**Calculated lattice parameter b and density for crystals of space group Imma that contain oxygen**

Values of lattice parameter b and density for 6 crystals of space group Imma that contain oxygen are given below. They were computed with VASP using LAK.

| crystal | b (Å) | density (g/cm³) |
|---|---|---|
| BaPbO3 | 8.641 | 7.96 |
| SrPbO3 | 8.481 | 7.42 |
| SrHfO3 | 8.172 | 7.54 |
| SrSnO3 | 8.099 | 6.26 |
| LaAlO3 | 7.624 | 6.39 |
| NaMnFeO4 | 6.118 | 4.17 |

Density and lattice parameter b tend to rise together across the table. The tendency does not hold for SrHfO3 compared with SrPbO3. Although SrHfO3 has the higher density (7.54 g/cm³, against 7.42 g/cm³ for SrPbO3), its lattice parameter b of 8.172 Å is smaller than the 8.481 Å of SrPbO3. Crystals that contain strontium (3 entries) have a mean lattice parameter b of 8.251 Å, the others one of 7.461 Å.